### Table of band gap and density for crystals of space group Fm-3m

Here are 7 crystals of space group Fm-3m with their band gap and density. The values were calculated with r2SCAN, using the unnamed code. The mean atomic mass is not a result of the calculations. It follows directly from the formula.

| crystal | band gap (eV) | density (g/cm³) | mean atomic mass (u) |
|---|---|---|---|
| AlNi3 | 0 | 7.52 | 51 |
| Rb2NaCrF6 | 4 | 4.04 | 36 |
| K2NaRhF6 | 3 | 3.65 | 32 |
| Ba2TaBiO6 | 3 | 7.93 | 76 |
| Nb3Ru | 0 | 9.48 | 95 |
| MoTe2 | 0 | 7.97 | 117 |
| CoSi2 | 0 | 5.09 | 38 |

The mean atomic mass and the density mostly move together in this table, with a higher mean atomic mass usually meaning a higher density. Compare MoTe2 with Nb3Ru: the mean atomic mass is 117 u for MoTe2 and 95 u for Nb3Ru, so MoTe2 has the higher mean atomic mass. Even so, its density of 7.97 g/cm³ is lower than the 9.48 g/cm³ of Nb3Ru. You might expect the crystal with heavier atoms to be denser, but MoTe2 is the less dense one. Its atoms occupy 24.4 Å³ each, compared with 16.6 Å³ in Nb3Ru. As density is mean atomic mass divided by volume per atom, the larger volume is what tips the balance. The density ranges from 3.65 g/cm³ for K2NaRhF6 up to 9.48 g/cm³ for Nb3Ru.